Runs with PBEsol in VASP give the net spin moment per atom and density of states near the Fermi level of 11 crystals that contain carbon shown below. The mean atomic mass is not a calculated result. It follows from the formula.

```
crystal,structure,mean atomic mass (u),net moment per atom (μB),DOS within 0.2 eV of the Fermi level (states/eV per atom)
FeSe3C,R-3c,61,0.301,0.485
ZrTi2CrC4,C2/m,36,0.149,0.443
Ga2Fe6C,P4/mmm,54,1.132,0.743
Ti3CrCN3,Pm,31,0.095,0.592
VSi4C5,R3m,22,0.087,0.188
PrNi2B2C,I4/mmm,49,0.348,1.668
Fe3Ni3C2,C2,46,0.753,0.803
Mn3AlC,Pm-3m,41,0.745,0.729
Li2Co3Ni3C2,P-4m2,39,0.116,0.739
Gd2C,R-3m,109,5.092,0.681
Al2Co6C,P4/mmm,47,0.444,1.002
```

Sorting by net spin moment per atom roughly sorts by mean atomic mass too: the larger the net spin moment per atom, the higher the mean atomic mass, on the whole. Compare Fe3Ni3C2 with FeSe3C: the net spin moment per atom of Fe3Ni3C2 is larger at 0.753 μB (against 0.301 μB), but its mean atomic mass of 46 u is lower than the 61 u of FeSe3C. The net spin moment per atom is largest for Gd2C, at 5.092 μB, and smallest for VSi4C5, at 0.087 μB.